**Calculated formation energy, density and mean nearest-neighbour distance of crystals that contain mercury**

We calculated the formation energy, density and mean nearest-neighbour distance of 16 crystals that contain mercury. The method was PET-OMat-S, and the runs were done in UPET. The mean atomic mass needs no calculation of this kind. You can read it off the formula.

| crystal | structure | formation energy (eV/atom) | density (g/cm³) | mean nearest-neighbour distance (Å) | mean atomic mass (u) |
|---|---|---|---|---|---|
| AuHg2 | P4/mmm | 0.08 | 12.827 | 2.942 | 199.38 |
| HgPb4Te4Se | R3m | −0.33 | 8.042 | 3.110 | 161.88 |
| ZnGaHgBi2 | P2/m | 0.18 | 8.523 | 2.916 | 150.73 |
| HgSe | wurtzite | −0.19 | 7.519 | 2.716 | 139.78 |
| Cd3HgTe4 | Cm | −0.38 | 5.958 | 2.871 | 131.03 |
| Cd3HgTe3Se | R3m | −0.41 | 5.953 | 2.807 | 124.95 |
| Cu2HgI4 | P-42m | −0.34 | 5.728 | 2.669 | 119.33 |
| Zn2HgTe3 | Imm2 | −0.36 | 6.221 | 2.708 | 119.02 |
| GaAuHg2Se3S | Cm | −0.26 | 7.180 | 2.478 | 117.11 |
| Zn6Hg4Te5Se4S | Pm | −0.38 | 6.255 | 2.575 | 109.03 |
| Mn2Hg2N | Cmmm | 0.57 | 9.517 | 2.350 | 105.01 |
| ZnHgS2 | P6_3mc | −0.43 | 5.851 | 2.418 | 82.52 |
| Ni3HgC | Pm-3m | 0.10 | 11.116 | 2.097 | 77.74 |
| Mg3Hg2Se3S2 | R3m | −0.83 | 4.784 | 2.561 | 77.51 |
| Zn5Hg3S8 | P3m1 | −0.52 | 5.449 | 2.395 | 74.07 |
| Zn5HgS6 | P3m1 | −0.68 | 4.692 | 2.372 | 59.99 |

The formation energy and the density tend to move together. A higher formation energy usually comes with a higher density. There can be exceptions. Cu2HgI4 and Cd3HgTe4 break the pattern. The formation energy of Cu2HgI4 is higher: −0.34 eV/atom against −0.38 eV/atom. But its density is lower: 5.728 g/cm³ against 5.958 g/cm³. Now split the table. 6 crystals contain sulfur. Their mean formation energy is −0.52 eV/atom. The others average −0.11 eV/atom.